Below are 16 point defects in crystals that contain carbon. For each, density of states near the Fermi level and defect formation energy were calculated with PBEsol, using Quantum ESPRESSO 7.5.

| crystal | crystal structure | defect | DOS within 0.4 eV of the Fermi level (states/eV per atom) | defect formation energy (eV) |
|---|---|---|---|---|
| Zr2Hf2CN3 | P-3m1 | N-on-C antisite, cell of 32 atoms | 0.26 | -2.32 |
| Zr2HfCN2 | P-3m1 | N-on-C antisite, cell of 24 atoms | 0.30 | -1.94 |
| Ti3CN2 | Immm | N-on-C antisite, cell of 30 atoms | 0.35 | -1.92 |
| Nb2CN | Imma | N-on-C antisite (site 2 of 2), cell of 32 atoms | 0.38 | -1.25 |
| Si4GeC | P3m1 | C vacancy, cell of 23 atoms | 0.19 | -1.17 |
| ZrHfCN | P3m1 | Hf-on-Zr antisite, cell of 36 atoms | 0.31 | -0.06 |
| Si2Ge3C | Cm | Ge-on-Si antisite (next to 2 C), cell of 36 atoms | 0.10 | 0.24 |
| Si9GeC2 | Pm | Ge-on-C antisite (site 2 of 2), cell of 24 atoms | 0.10 | 0.49 |
| ZrHfC2 | P4/nmm | C vacancy (next to 1 Hf and 5 Zr), cell of 31 atoms | 0.21 | 1.30 |
| Si2Ge5C | P3m1 | C-on-Si antisite (next to 4 Ge), cell of 32 atoms | 0.13 | 1.89 |
| Ti2CN | Pmmn | C-on-N antisite, cell of 32 atoms | 0.26 | 2.08 |
| Zr2AlC | P6_3/mmc | Al vacancy, cell of 31 atoms | 0.47 | 2.58 |
| Nb2AlC | P6_3/mmc | Al vacancy, cell of 31 atoms | 0.46 | 3.41 |
| Zr6CN5 | P-3m1 | Zr vacancy (site 2 of 3), cell of 35 atoms | 0.26 | 3.92 |
| HfTi2CN2 | P3m1 | Hf vacancy, cell of 23 atoms | 0.26 | 5.43 |
| ZrTa2C3 | P-3m1 | Zr vacancy, cell of 23 atoms | 0.26 | 6.37 |

The mean density of states near the Fermi level is 0.13 states/eV per atom for the 4 crystals that contain germanium. It is 0.32 states/eV per atom for the rest. The density of states near the Fermi level and the defect formation energy show no clear relation in this table.

Conditions: neutral defects, with atoms exchanged with the pure elements.